Using VASP 6.6.1, we computed the maximum zone-centre phonon frequency without LO shift and electronic permittivity of 10 crystals that contain zirconium at the PBEsol level. The results are listed in the table.

| crystal | max. phonon at Γ, no LO shift (cm⁻¹) | electronic relative permittivity |
|---|---|---|
| ZrO2 (P3_121) | 921.65 | 2.86 |
| Mg2ZrTiO6 (I4/m) | 885.40 | 5.46 |
| Zr2SiSnO8 (Pmmm) | 841.23 | 4.66 |
| ZrSiGe2O8 (Cmmm) | 840.55 | 4.53 |
| ZrO2 (rutile) | 769.03 | 5.15 |
| Ba2ZrGeO6 (Fm-3m) | 749.20 | 4.85 |
| ZrHfTi2O8 (Pmm2) | 691.52 | 5.42 |
| ZrTiO4 (Pmma) | 673.38 | 5.52 |
| ZrHfO4 (Pmmn) | 663.19 | 5.36 |
| ZrHfO4 (R-3m) | 588.94 | 5.59 |

Of all entries, the electronic permittivity is highest for ZrHfO4 (R-3m), at 5.59, and lowest for ZrO2 (P3_121), at 2.86. A higher maximum zone-centre phonon frequency without LO shift is, for most of the crystals, accompanied by a lower electronic permittivity. Comparing Mg2ZrTiO6 and Ba2ZrGeO6 shows a deviation from this behaviour, since Mg2ZrTiO6 combines a higher maximum zone-centre phonon frequency without LO shift (885.40 cm⁻¹ against 749.20 cm⁻¹) with an electronic permittivity that is higher (5.46 against 4.85). Averaged over the 3 crystals that contain titanium, the electronic permittivity is 5.47, against 4.71 for the others.